# Calculated density of states near the Fermi level and work function for films that contain silicon

Below, the density of states near the Fermi level and work function of 10 films that contain silicon are shown. These values were obtained from PW91 calculations in SIESTA. The crystal structures were relaxed beforehand with PBE. This is a different method.

```
crystal        crystal structure                     film  DOS within 0.2 eV of the Fermi level (states/eV per atom)  work function (eV)
Zr2SiGe(010)              P2_1/m                    7.7 Å                                                       0.50               3.322
TiTaSi2(100)                   –   7 Å, Ta at the surface                                                       0.68               3.810
TiMoSi4(110)                F222                    8.2 Å                                                       0.52               4.108
WMoSi3Ge(110)               P4mm                    9.2 Å                                                       0.51               4.195
WSiGe(010)                  Cmcm                   16.1 Å                                                       0.45               4.292
WSi2(001)                      –  12 Å, Si at the surface                                                       0.51               4.418
W3Si4Ge2(010)               C2/m                    4.6 Å                                                       0.75               4.519
TiIrSi2(100)              Pmn2_1                    7.9 Å                                                       0.58               4.551
CoNi2Si6(100)             I4/mmm                    5.7 Å                                                       0.50               4.867
CoNiSi4(101)              P4/mmm                   12.4 Å                                                       0.27               4.878
```

At the top of the range in density of states near the Fermi level stands W3Si4Ge2(010), with 0.75 states/eV per atom. At the bottom stands CoNiSi4(101), with 0.27 states/eV per atom. The work function and the density of states near the Fermi level are not related in any clear way here.